The table lists the defect formation energy and gap between filled and empty levels of 12 point defects in crystals that contain selenium. All values come from calculations with rVV10 in Quantum ESPRESSO.

```json
[
  {"crystal": "GeSb2Te2Se2", "crystal structure": "–", "defect": "Sb-on-Ge antisite, sheet, cell of 28 atoms", "defect formation energy (eV)": 0.1, "gap between filled and empty levels (eV)": 0.00},
  {"crystal": "WTeSe", "crystal structure": "P6_3mc", "defect": "Se vacancy, cell of 23 atoms", "defect formation energy (eV)": 3.2, "gap between filled and empty levels (eV)": 0.47},
  {"crystal": "GaIn3Se4", "crystal structure": "Cm", "defect": "Se vacancy (site 1 of 4), +1% biaxial strain in the (10-10) plane, cell of 31 atoms", "defect formation energy (eV)": 2.5, "gap between filled and empty levels (eV)": 0.10},
  {"crystal": "Ge4TeSe2S", "crystal structure": "Pm", "defect": "Ge vacancy (next to 2 Se and 1 Te), cell of 31 atoms", "defect formation energy (eV)": 1.1, "gap between filled and empty levels (eV)": 0.00},
  {"crystal": "Ge8Te3Se3S2", "crystal structure": "Pm", "defect": "Se vacancy (site 2 of 3), cell of 31 atoms", "defect formation energy (eV)": 2.2, "gap between filled and empty levels (eV)": 0.30},
  {"crystal": "WMoTe2Se2", "crystal structure": "P-6m2", "defect": "W-on-Mo antisite, cell of 24 atoms", "defect formation energy (eV)": 0.6, "gap between filled and empty levels (eV)": 0.62},
  {"crystal": "Ge4TeSeS2", "crystal structure": "Pm", "defect": "Ge-on-Se antisite, cell of 32 atoms", "defect formation energy (eV)": 2.1, "gap between filled and empty levels (eV)": 0.00},
  {"crystal": "GeSnSe2", "crystal structure": "Pmc2_1", "defect": "Ge-on-Sn antisite, cell of 32 atoms", "defect formation energy (eV)": 0.4, "gap between filled and empty levels (eV)": 0.68},
  {"crystal": "Mo4Te3Se3S2", "crystal structure": "P3m1", "defect": "Te vacancy (site 1 of 3), cell of 35 atoms", "defect formation energy (eV)": 1.8, "gap between filled and empty levels (eV)": 0.00},
  {"crystal": "PdSeS", "crystal structure": "P2_1/c", "defect": "Pd-on-Se antisite, cell of 24 atoms", "defect formation energy (eV)": 1.2, "gap between filled and empty levels (eV)": 0.00},
  {"crystal": "Ge3SnSe2S2", "crystal structure": "Pm", "defect": "Ge-on-Se antisite (site 1 of 3), cell of 32 atoms", "defect formation energy (eV)": 2.2, "gap between filled and empty levels (eV)": 0.02},
  {"crystal": "Sn2SeS", "crystal structure": "Pmn2_1", "defect": "Se vacancy, cell of 31 atoms", "defect formation energy (eV)": 2.1, "gap between filled and empty levels (eV)": 0.41}
]
```

The 7 crystals that contain sulfur have a mean gap between filled and empty levels of 0.10 eV, the others a mean of 0.37 eV. The table reveals no clear link between the gap between filled and empty levels and the defect formation energy.

The defect energies apply to neutral defects, with atoms exchanged with the pure elements.